Band gap and effective hole mass for crystals that contain magnesium: calculated values

For 10 crystals that contain magnesium, we calculated band gap and effective hole mass with PBE as implemented in CP2K, and the results are collected below.

| crystal | structure | band gap (eV) | hole mass (mₑ) |
|---|---|---|---|
| MgV2O6 | C2/m | 2.409 | 3.7 |
| Mg2ScVO6 | Cc | 2.207 | 3.5 |
| YMg2VO6 | Cc | 2.194 | 5.2 |
| BaSrMg4P4 | P-3m1 | 1.414 | 0.3 |
| MgZn2Se3 | P3m1 | 1.371 | 0.3 |
| MgTiGeSnO6 | R3 | 1.096 | 2.0 |
| MgPbC2N4 | C2/m | 0.975 | 0.4 |
| CaMg2AsN | C2/m | 0.607 | 0.3 |
| Mg5ZnSe6 | Cmmm | 0.537 | 0.5 |
| MgSnPb3Te2Se3 | Cm | 0.457 | 0.2 |

For the effective hole mass, the extremes are YMg2VO6 (5.2 mₑ) and MgSnPb3Te2Se3 (0.2 mₑ). The effective hole mass and the band gap move in the same direction for most of these crystals, with a larger effective hole mass generally meaning a larger band gap. Look at Mg5ZnSe6 and BaSrMg4P4 to see that the rule is not strict: Mg5ZnSe6 has a larger effective hole mass (0.5 mₑ against 0.3 mₑ), but a smaller band gap (0.537 eV against 1.414 eV). Averaged over the 3 crystals that contain vanadium, the effective hole mass is 4.1 mₑ, compared with 0.6 mₑ for the rest.

With PBE, calculated band gaps usually come out below the measured ones.